### Calculated band gap and density across crystals of space group P2

This table covers 9 crystals of space group P2. Its columns show the band gap and density. Each value is the result of a calculation with PBEsol, done in VASP 6.6.1.

| crystal | band gap (eV) | density (g/cm³) |
|---|---|---|
| ZrWSi4 | 0.00 | 7.323 |
| CaZnW2O8 | 3.19 | 6.940 |
| Pb3SbP | 0.00 | 7.640 |
| Hf2WGeO8 | 0.81 | 7.505 |
| Ti2Al5Pt | 0.00 | 5.692 |
| Sr2Al5Ga3 | 0.00 | 4.076 |
| K3Na3Sb2O8 | 2.03 | 3.908 |
| ScGeSbTe4 | 0.00 | 6.035 |
| ZrVMoSi6 | 0.00 | 5.366 |

The density ranges from 3.908 g/cm³ for K3Na3Sb2O8 up to 7.640 g/cm³ for Pb3SbP. Does the density follow the band gap here? Not in any clear way. 3 crystals in the table contain tungsten. Their mean density is 7.256 g/cm³. For the rest, it is 5.453 g/cm³.